## Crystals that contain phosphorus, calculated effective electron mass and band gap

The table below lists the effective electron mass and band gap of 10 crystals that contain phosphorus, calculated with r2SCAN in VASP 6.6.1. The structures were not relaxed in these runs. They had been relaxed earlier with rev-vdW-DF2.

\begin{tabular}{lrr}
\hline
crystal & electron mass (mₑ) & band gap (eV) \\
\hline
Cd2PI (P3m1) & 0.12 & 0.43 \\
PtSnP2Se6 (C2) & 0.56 & 0.70 \\
In2PCl (P-6m2) & 0.88 & 0.88 \\
AlB5P2N4 (P3m1) & 0.80 & 0.90 \\
Ga2PCl (P-6m2) & 0.83 & 1.11 \\
InPO3 (R3m) & 0.21 & 1.37 \\
B2PN (Pmm2) & 0.66 & 1.54 \\
AgPO3 (R3m) & 0.45 & 1.68 \\
MnPS3 (C2/m) & 1.05 & 1.73 \\
NaPO3 (R3m) & 0.58 & 3.36 \\
\hline
\end{tabular}

The largest band gap in the table belonged to NaPO3, at 3.36 eV, and the smallest to Cd2PI, at 0.43 eV. The band gap did not follow the effective electron mass in any evident way. A mean band gap of 2.14 eV was found for the 3 crystals that contain oxygen, compared with 1.04 eV for the remainder.